For 9 crystals that contain oxygen, we calculated the band gaps with r2SCAN, using Quantum ESPRESSO, and the results are collected in the table below. Before these calculations, the structures had been relaxed with PBEsol. The mean atomic mass listed here is fixed by the formula and is therefore not an outcome of the calculations.

```
crystal	structure	mean atomic mass (u)	band gap (eV)
LaYP2O8	I-4m2	34.8	6.404
Ba3TiO5	I4/mcm	60.0	3.133
V2ZnO6	C2	29.3	2.983
NaNbO3	Amm2	32.8	2.501
MgZnO2	Cm	30.4	2.495
BaSrTi2O6	P4mm	41.7	2.381
NaMnO2	P-1	27.5	1.944
V2O5	I4/mmm	26.0	0.000
Ba2CaOsO6	Fm-3m	60.1	0.000
```

Ba3TiO5 and Ba2CaOsO6 have nearly the same mean atomic mass (60.0 u and 60.1 u), but their band gap differs clearly, at 3.133 eV and 0.000 eV. No clear connection between the mean atomic mass and the band gap emerges from these values.